The band gaps below were calculated for 10 crystals of three elements with HSEsol, using the unnamed code. All crystal structures had first been relaxed with PBEsol. Mean atomic masses are fixed by the formulas and need no calculation.

| crystal | structure | mean atomic mass (u) | band gap (eV) |
|---|---|---|---|
| CaTiO3 | P4mm | 27.2 | 3.72 |
| Mg5ZnSe6 | P4/mmm | 55.1 | 1.38 |
| Na2OsBr6 | Fm-3m | 79.5 | 0.00 |
| Cs2SnI6 | Fm-3m | 127.3 | 0.63 |
| SnSiO4 | P2 | 35.1 | 4.45 |
| Cu4Br3Cl | P-43m | 66.2 | 2.15 |
| TaCrN2 | I4mm | 65.2 | 0.00 |
| LaScO3 | P3m1 | 46.4 | 5.11 |
| Zn3TeO6 | R3 | 42.0 | 3.03 |
| Cu4BrCl3 | P-43m | 55.1 | 2.27 |

As mean atomic mass rises, band gap mostly falls. Compare LaScO3 with CaTiO3. With 46.4 u, LaScO3 has the higher mean atomic mass (against 27.2 u), yet its band gap of 5.11 eV is larger than the 3.72 eV of CaTiO3. For the 4 crystals that contain oxygen, the mean band gap comes to 4.08 eV. The remaining crystals give 1.07 eV.